This table covers 12 crystals of space group Fm-3m. Their density, shear modulus, elastic constant C12 and longitudinal speed of sound were calculated with PET-OMAD-S using UPET.

```
crystal    density (g/cm³)  shear modulus (GPa)  C12 (GPa)  longitudinal speed of sound (km/s)
Cs2NaYF6               4.5                19.09      23.11                               3.701
AgW2O6                 8.3               104.28      84.17                               6.710
Rb2NaRhF6              4.5                22.85      21.60                               4.040
Li6MgCl8               2.2                18.52      18.47                               4.951
Sr2RuH6                4.4                30.13      24.24                               4.479
Ba2YBiO6               7.1                69.06      60.37                               5.505
Sr2FeH6                4.0                31.24      24.40                               4.775
NaSbF6                 2.9                 8.98       5.17                               3.358
Mg2FeH6                2.9                62.41      30.19                               7.462
Cs2NaInF6              4.9                20.26      24.55                               3.614
Rb2NbSbO6              6.1               111.43      78.54                               7.181
Sr6BiAsN2              5.2                42.59       9.17                               4.344
```

Crystals with a higher longitudinal speed of sound tend to have a higher shear modulus as well. Compared with Rb2NaRhF6, Li6MgCl8 has a higher longitudinal speed of sound, 4.951 km/s against 4.040 km/s. Even so, its shear modulus of 18.52 GPa is lower than that of Rb2NaRhF6, 22.85 GPa. Averaged over the 4 crystals that contain sodium, the longitudinal speed of sound is 3.678 km/s, against 5.676 km/s for the rest.